Volume per atom, density of states near the Fermi level and density in a set of crystals of three elements

The following table holds calculated values. It gives the volume per atom, density of states near the Fermi level and density for 9 crystals of three elements. The calculations used PBE in VASP 6.6.1. Mean atomic mass comes directly from the formula. The calculations do not produce it.

```
crystal	volume per atom (Å³)	mean atomic mass (u)	DOS within 0.2 eV of the Fermi level (states/eV per atom)	density (g/cm³)
MgCu3S4 (P4mm)	19.1	42.90	0.3	3.734
YAl2Ge2 (P-3m1)	21.0	57.63	0.3	4.550
Al2CuAg2 (Immm)	15.9	66.65	0.3	6.962
ScRuGe2 (Heusler)	16.1	72.82	0.6	7.501
Ni3SnBi (P-6m2)	16.8	100.75	0.6	9.951
LuMgHg2 (Heusler)	22.3	150.11	0.4	11.165
Ta2NbN3 (P-6m2)	10.9	82.80	0.1	12.567
Hf3WC4 (Pm-3m)	11.9	95.92	0.3	13.395
HfW3N4 (Cmmm)	10.6	98.25	0.5	15.382
```

HfW3N4 has the highest density in the table, at 15.382 g/cm³. MgCu3S4 has the lowest, at 3.734 g/cm³. In most cases, the crystal with the higher mean atomic mass also has the higher density. Compare Ni3SnBi with Ta2NbN3. The mean atomic mass is higher for Ni3SnBi (100.75 u against 82.80 u). The density is lower for Ni3SnBi (9.951 g/cm³ against 12.567 g/cm³). This runs against the tendency. Why is Ni3SnBi the less dense crystal? Its atoms are heavier than those of Ta2NbN3. But they also occupy more space, with 16.8 Å³ per atom against 10.9 Å³. Density equals mean atomic mass over volume per atom. The larger volume outweighs the larger mass.